Calculations with MACE-MPA-0 in MACE 0.3.16 supply the Debye temperature, elastic constant C33, minimum optical phonon frequency and shear modulus of the 15 crystals of two elements shown below.

```
crystal          elastic Debye temperature (K)  C33 (GPa)  min. optical phonon at Γ (cm⁻¹)  shear modulus (GPa)
NbO2 (P4_2/mnm)                         520.99      292.6                             98.7                 72.6
SiO2 (I-42d)                            489.28       86.5                            119.8                 30.1
Co3Rh (R-3m)                            488.64      387.8                             88.9                110.0
NiRu (P4/mmm)                           465.71      333.3                            157.2                112.0
Ti5Ru3 (P4/mmm)                         449.14      349.0                             75.9                 83.2
Ta5Co11 (P4mm)                          355.56      261.0                             59.6                 78.1
CuIr2 (I4/mmm)                          353.44      263.9                            123.7                117.0
CoCu3 (P-6m2)                           349.79      250.0                             75.2                 49.9
NiW (P4/mmm)                            347.59      408.6                            117.3                 91.1
NbCu5 (R-3c)                            303.23      219.0                             59.4                 39.1
Ga6O (R-3m)                             249.89       58.9                             63.6                 21.1
CuIr2 (I4/mcm)                          241.19      448.8                             64.2                 52.8
Zn3Au (P-6m2)                           195.89      145.9                             55.2                 22.1
LaNd (R-3m)                             166.38       62.6                             45.0                 18.1
NiBi2 (P31m)                            131.54       58.8                             41.0                 13.9
```

The Debye temperature ranges from 131.54 K for NiBi2 to 520.99 K for NbO2. In general, a higher minimum optical phonon frequency is accompanied by a higher Debye temperature, though the relation is not strict. An exception is found in CuIr2 (I4/mmm) and Co3Rh. The minimum optical phonon frequency of CuIr2 (I4/mmm) is higher (123.7 cm⁻¹ against 88.9 cm⁻¹), but its Debye temperature, at 353.44 K, is lower than that of Co3Rh, at 488.64 K. A further exception is found in NiRu and NbO2: NiRu has the higher minimum optical phonon frequency (157.2 cm⁻¹ against 98.7 cm⁻¹), yet its Debye temperature (465.71 K) is lower than that of NbO2 (520.99 K).